# Table of transverse speed of sound, elastic constant C11 and elastic constant C13: crystals that contain gold

The table below lists the transverse speed of sound, elastic constant C11 and elastic constant C13 of 13 crystals that contain gold, as calculated with PET-OMat-S in UPET.

```
crystal	structure	transverse speed of sound (km/s)	C11 (GPa)	C13 (GPa)
Au5Pd3Sn8	P-3m1	1.25	88.2	62.67
In2AgAuPd2	P-6m2	1.08	145.4	52.54
NiAuSb2	P-3m1	1.73	133.7	66.86
Na3AuCl4	I4/mmm	1.64	48.0	23.86
InAuP2	P-4m2	1.69	144.9	52.94
NiAuPd2	P3m1	1.80	217.0	119.65
YAuSe2	P3m1	1.23	64.1	24.02
Ni2AuSn	P4/mmm	1.87	209.5	131.16
Ag2AuSb	P3m1	0.71	88.1	64.34
Zr2FeAu3	R-3m	1.73	176.3	110.95
Zn2AuPtGe2	R3m	1.10	114.9	80.01
Al5In3Au4	P-42m	1.69	107.8	66.95
ScAuTe2	R3m	0.81	39.7	3.76
```

No crystal in the table exceeds Ni2AuSn in transverse speed of sound, which reaches 1.87 km/s there, and none falls below Ag2AuSb, at 0.71 km/s. There is a tendency for elastic constant C11 and transverse speed of sound to go together: a higher elastic constant C11 generally comes with a higher transverse speed of sound. Not every pair fits, however. For In2AgAuPd2 and Na3AuCl4 the elastic constant C11 is 145.4 GPa and 48.0 GPa, and the transverse speed of sound is 1.08 km/s and 1.64 km/s, so the higher elastic constant C11 here goes with the lower transverse speed of sound. Zn2AuPtGe2 and Au5Pd3Sn8 also run against the tendency. Although the elastic constant C11 of Zn2AuPtGe2 is higher (114.9 GPa, compared with 88.2 GPa for Au5Pd3Sn8), its transverse speed of sound is lower, at 1.10 km/s as opposed to 1.25 km/s.